Crystals of two elements compared by Fermi velocity, maximum atomic spin moment and degree of spin polarisation near the Fermi level

We calculated the Fermi velocity, maximum atomic spin moment and degree of spin polarisation near the Fermi level of 14 crystals of two elements with vdW-DF in SIESTA, and the results are listed below. The crystal structures had been relaxed beforehand with PBEsol.

\begin{tabular}{lrrrr}
\hline
crystal & structure & mean Fermi velocity (×10⁵ m/s) & max. spin moment of an atom (μB) & degree of spin polarisation (\%) \\
\hline
CoNi2 & CdI2 type & 3.12 & 1.654 & 74 \\
Fe3Pd & Cu3Au type & 2.92 & 2.694 & 75 \\
Co2Pd & Immm & 2.83 & 1.727 & 78 \\
CoRu & CsCl type & 3.16 & 1.276 & 51 \\
CrFe2 & P-3m1 & 3.48 & 1.953 & 15 \\
Fe3Ni & Cu3Au type & 2.56 & 2.108 & 1 \\
FeCo & Cmmm & 3.59 & 2.566 & 66 \\
Ni3Pd & R-3m & 2.58 & 0.688 & 76 \\
MnNi3 & Cu3Au type & 2.35 & 3.154 & 9 \\
FeNi3 & R-3m & 2.79 & 2.495 & 68 \\
CoRu & R-3m & 4.14 & 0.874 & 6 \\
CoPd & Pmma & 2.68 & 1.858 & 78 \\
CoSi & CsCl type & 2.50 & 0.490 & 55 \\
CoPd & P4/mmm & 3.28 & 1.847 & 79 \\
\hline
\end{tabular}

The degree of spin polarisation near the Fermi level ranges from 1 % for Fe3Ni up to 79 % for CoPd (P4/mmm). Knowing the maximum atomic spin moment of a crystal here tells you little about its degree of spin polarisation near the Fermi level.